PET-OMat-S calculations in UPET 0.3.1 gave the mean nearest-neighbour distance and surface energy listed here for 9 films with (11-20) faces.

| crystal | crystal structure | film | mean nearest-neighbour distance (Å) | surface energy (J/m²) |
|---|---|---|---|---|
| Bi2TeSe(11-20) | R-3m | 4.7 Å | 2.7715 | 0.219 |
| In2SbP(11-20) | P3m1 | 17.8 Å | 2.6468 | 0.277 |
| In4As2PN(11-20) | R3m | 6.1 Å | 2.4418 | 0.438 |
| GaAlSb2(11-20) | R3m | 8.8 Å | 2.6810 | 0.496 |
| La2ScFeO6(11-20) | P-6m2 | 7.6 Å | 2.0507 | 0.675 |
| HfMoN2(11-20) | P-6m2 | 7.3 Å | 2.1082 | 1.841 |
| AlB2(11-20) | P6/mmm | 4.5 Å | 1.9116 | 2.134 |
| Sc2TaNbN4(11-20) | P-6m2 | 6.2 Å | 2.0776 | 2.519 |
| SiC(11-20) | P3m1 | 6.2 Å | 1.7199 | 2.620 |

The mean nearest-neighbour distance ranged from 1.7199 Å for SiC(11-20) to 2.7715 Å for Bi2TeSe(11-20). In most pairs of crystals, the one with the higher surface energy had the smaller mean nearest-neighbour distance. GaAlSb2(11-20) and In2SbP(11-20) did not fit the tendency. GaAlSb2(11-20) had the higher surface energy, 0.496 J/m² against 0.277 J/m², and still the larger mean nearest-neighbour distance, 2.6810 Å against 2.6468 Å.